Mean nearest-neighbour distance and density of states near the Fermi level of films with (010) faces

Below, the table shows the mean nearest-neighbour distance and density of states near the Fermi level of 10 films with (010) faces, as we calculate them with PBEsol in the unnamed plane-wave code.

| crystal | crystal structure | film | mean nearest-neighbour distance (Å) | DOS within 0.2 eV of the Fermi level (states/eV per atom) |
|---|---|---|---|---|
| Fe5CoNi2(010) | Cmm2 | 9.6 Å | 2.3977 | 1.085 |
| TiNi8Si2Ge(010) | – | 10 Å, Ti at the surface | 2.3043 | 0.662 |
| Fe2Sb3P(010) | – | 13 Å, P at the surface | 2.3838 | 0.584 |
| NiPdGe2(010) | Pmc2_1 | 6.0 Å | 2.4098 | 0.515 |
| ZrTi3N4(010) | C2/m | 7.6 Å | 2.0221 | 0.514 |
| Ti2Si2GeC(010) | – | 9 Å, C at the surface | 2.0354 | 0.481 |
| ZrHf2TiN4(010) | C2/m | 6.3 Å | 2.0797 | 0.468 |
| W3Si5Ge(010) | Fmm2 | 20.5 Å | 2.5583 | 0.365 |
| Al5Cu4Ag(010) | Cm | 8.2 Å | 2.4829 | 0.342 |
| Si4C(010) | C2/m | 3.5 Å | 1.9219 | 0.225 |

We find no clear connection between the mean nearest-neighbour distance and the density of states near the Fermi level of these crystals. Fe5CoNi2(010) has the highest density of states near the Fermi level in the table (1.085 states/eV per atom), and Si4C(010) has the lowest density of states near the Fermi level (0.225 states/eV per atom). The mean density of states near the Fermi level is 0.754 states/eV per atom for the 3 crystals that contain nickel, compared with 0.426 states/eV per atom for the rest of the table.